**Computed band gap and net spin moment per atom for a set of crystals that contain fluorine**

For 8 crystals that contain fluorine, the band gap and net spin moment per atom are given in the following table. The values were obtained from calculations with PBE in GPAW 26.7.0. The structures were not relaxed in these calculations. They had already been relaxed with PBEsol. The mean atomic mass in the table is not a result of the calculations. It follows directly from the formula.

| crystal | band gap (eV) | net moment per atom (μB) | mean atomic mass (u) |
|---|---|---|---|
| Li2MnO2F (Cc) | 0.343 | 0.667 | 20 |
| MgCoF4 (Cmmm) | 0.528 | 0.500 | 27 |
| Na2CuF4 (P2_1/c) | 1.020 | 0.143 | 27 |
| MoF3 (R-3c) | 1.665 | 0.000 | 38 |
| MnF2 (rutile) | 2.060 | 0.000 | 31 |
| Rb3CrF6 (I4/mmm) | 2.110 | 0.300 | 42 |
| Li2MnF6 (P-31m) | 2.270 | 0.333 | 20 |
| Li2MnF6 (P4_2/mnm) | 2.440 | 0.333 | 20 |

As a rule, crystals with a higher mean atomic mass are seen to have a smaller net spin moment per atom, although there are exceptions. The trend does not hold everywhere. Compared with MnF2, Rb3CrF6 has a higher mean atomic mass (42 u against 31 u), but its net spin moment per atom is larger (0.300 μB against 0.000 μB). When the mean net spin moment per atom is taken separately, 0.444 μB is obtained for the 3 crystals that contain lithium and 0.189 μB for the others.